Below are 12 films with (110) faces. Their surface energy and work function come from PBE calculations run in VASP 6.6.1.

| crystal | crystal structure | film | surface energy (J/m²) | work function (eV) |
|---|---|---|---|---|
| LiTiO2(110) | P4/mmm | 8.4 Å | 0.679 | 2.52 |
| LaMgHg2(110) | Heusler | 7.9 Å | 0.734 | 3.47 |
| HfTi3(110) | P4/mmm | 4.2 Å | 1.383 | 3.96 |
| WMo6(110) | C2/m | 4.3 Å | 2.901 | 4.26 |
| MnFeNi2(110) | P4/mmm | 7.4 Å | 1.977 | 4.41 |
| TiNiCu(110) | I4mm | 11.1 Å | 1.725 | 4.51 |
| Si4C(110) | C2/m | 7.1 Å | 0.925 | 4.53 |
| NiSiGe(110) | half-Heusler | 9.9 Å | 0.913 | 4.69 |
| WAs2(110) | C2/m | 9.3 Å | 0.972 | 4.76 |
| FeCoNi2(110) | Pmm2 | 6.1 Å | 1.981 | 4.92 |
| CoSi(110) | CsCl type | 5.9 Å | 0.952 | 4.94 |
| AuPt(110) | P4/mmm | 8.0 Å | 1.304 | 5.52 |

Sorted by surface energy, the crystals show no clear pattern in their work functions. No crystal here has a work function above that of AuPt(110), which is 5.52 eV, and none has one below that of LiTiO2(110), which is 2.52 eV. The mean work function is 3.66 eV for the 3 crystals that contain titanium and 4.61 eV for those that do not.